**Calculated ionisation energy, electron affinity and band gap of films with (11-20) faces**

For 13 films with (11-20) faces, the ionisation energy, electron affinity and band gap were calculated with PBE, using CP2K. The results are gathered in the table below. The crystal structures were relaxed beforehand with r2SCAN, a different method from the one used for these values.

| crystal | crystal structure | film | ionisation energy (eV) | electron affinity (eV) | band gap (eV) |
|---|---|---|---|---|---|
| MgCdS2(11-20) | P3m1 | 12.2 Å | 6.31 | 4.01 | 2.302 |
| CdPbSeS(11-20) | P3m1 | 8.1 Å | 5.37 | 3.92 | 1.451 |
| MgSiN2(11-20) | R-3m | 4.2 Å | 4.07 | 3.63 | 0.438 |
| In2AsP(11-20) | R3m | 4.2 Å | 5.34 | 3.60 | 1.743 |
| Cd2HgTeS2(11-20) | P3m1 | 4.3 Å | 5.56 | 3.55 | 2.014 |
| SiGe(11-20) | P-6m2 | 5.9 Å, H-capped | 5.13 | 3.15 | 1.979 |
| SrAgAs(11-20) | P6_3/mmc | 4.4 Å | 3.77 | 3.13 | 0.640 |
| Si2GeSn(11-20) | P3m1 | 8.2 Å, H-capped | 4.55 | 3.10 | 1.455 |
| KYS2(11-20) | R-3m | 4.1 Å | 5.37 | 2.33 | 3.038 |
| BaNa2S2(11-20) | P-3m1 | 13.6 Å | 4.36 | 1.95 | 2.415 |
| Y2ScAlO6(11-20) | P-6m2 | 5.3 Å | 4.79 | 1.84 | 2.955 |
| KSrCO3F(11-20) | P-6m2 | 5.2 Å | 5.17 | 1.71 | 3.461 |
| LaYO3(11-20) | P-3m1 | 3.8 Å | 4.22 | 1.48 | 2.747 |

There is a tendency in the table for the band gap to be smaller where the electron affinity is larger. We should not read too much into this tendency. For MgCdS2(11-20) the electron affinity is 4.01 eV and for SrAgAs(11-20) it is 3.13 eV, so MgCdS2(11-20) has the larger electron affinity. Its band gap, however, is larger, at 2.302 eV against 0.640 eV. A further exception is Cd2HgTeS2(11-20) compared with Si2GeSn(11-20): its electron affinity is larger (3.55 eV against 3.10 eV), yet its band gap is larger (2.014 eV against 1.455 eV).